# Elastic constant C11 and minimum optical phonon frequency in a set of crystals of space group P3m1 that contain sulfur

The table below lists the elastic constant C11 and minimum optical phonon frequency of 14 crystals of space group P3m1 that contain sulfur, as calculated with PBEsol in VASP.

| crystal | C11 (GPa) | min. optical phonon at Γ (cm⁻¹) |
|---|---|---|
| Hg4TeS3 | 72 | 14.52 |
| ZnHg3Se2S2 | 73 | 19.28 |
| Mg3Cd3Se5S | 73 | 22.39 |
| Zn5CdTe5S | 78 | 23.83 |
| Cd3HgSe2S2 | 79 | 23.84 |
| MgHg2S3 | 89 | 24.06 |
| Cd4SeS3 | 83 | 32.07 |
| Mg3CdTeS3 | 75 | 33.10 |
| Zn3CdTeS3 | 97 | 36.87 |
| BaHfS3 | 105 | 74.46 |
| LaYS3 | 103 | 84.13 |
| SrHfS3 | 114 | 85.35 |
| Sc2CS | 110 | 86.26 |
| CaHfS3 | 117 | 101.47 |

The minimum optical phonon frequency is highest for CaHfS3, at 101.47 cm⁻¹, and lowest for Hg4TeS3, at 14.52 cm⁻¹. In general, a higher minimum optical phonon frequency goes together with a higher elastic constant C11. Not every pair follows this pattern. For Mg3CdTeS3 the minimum optical phonon frequency is 33.10 cm⁻¹ and for Cd3HgSe2S2 it is 23.84 cm⁻¹, so Mg3CdTeS3 has the higher minimum optical phonon frequency, yet the elastic constant C11 of Mg3CdTeS3, 75 GPa, is lower than the 79 GPa of Cd3HgSe2S2. Averaged over the 3 crystals that contain hafnium, the minimum optical phonon frequency is 87.09 cm⁻¹. For the remaining crystals the mean is 36.40 cm⁻¹.

These calculations do not determine whether every crystal listed can be made. Several exist only on paper.